### Density and transverse speed of sound of crystals of space group Fm-3m, computed values

For 9 crystals of space group Fm-3m, the density and transverse speed of sound given here were obtained from WC calculations carried out with SIESTA. The mean atomic mass is fixed by the formula of each crystal and is therefore not a calculated quantity.

| crystal | density (g/cm³) | mean atomic mass (u) | transverse speed of sound (km/s) |
|---|---|---|---|
| Cs2AgBiBr6 | 4.978 | 106.21 | 1.417 |
| Cs2InAgBr6 | 4.886 | 96.79 | 1.538 |
| Cs2AgAsBr6 | 4.821 | 92.80 | 1.614 |
| TaFe3 | 11.600 | 87.12 | 2.734 |
| Ca6Sb2AsN | 3.586 | 57.29 | 3.103 |
| BaSrHf2O6 | 7.997 | 67.79 | 3.723 |
| K2TaBiO6 | 6.785 | 56.41 | 3.789 |
| Ba2ZrSnO6 | 6.650 | 58.06 | 3.797 |
| KLaTi2O6 | 5.229 | 36.97 | 4.740 |

The transverse speed of sound and the mean atomic mass tend to move in opposite directions: where the transverse speed of sound is higher, the mean atomic mass is mostly lower. The tendency does not hold for every pair. BaSrHf2O6 has the higher transverse speed of sound (3.723 km/s against 3.103 km/s for Ca6Sb2AsN), yet its mean atomic mass of 67.79 u is higher than that of Ca6Sb2AsN, at 57.29 u. The transverse speed of sound is highest for KLaTi2O6, at 4.740 km/s, and lowest for Cs2AgBiBr6, at 1.417 km/s.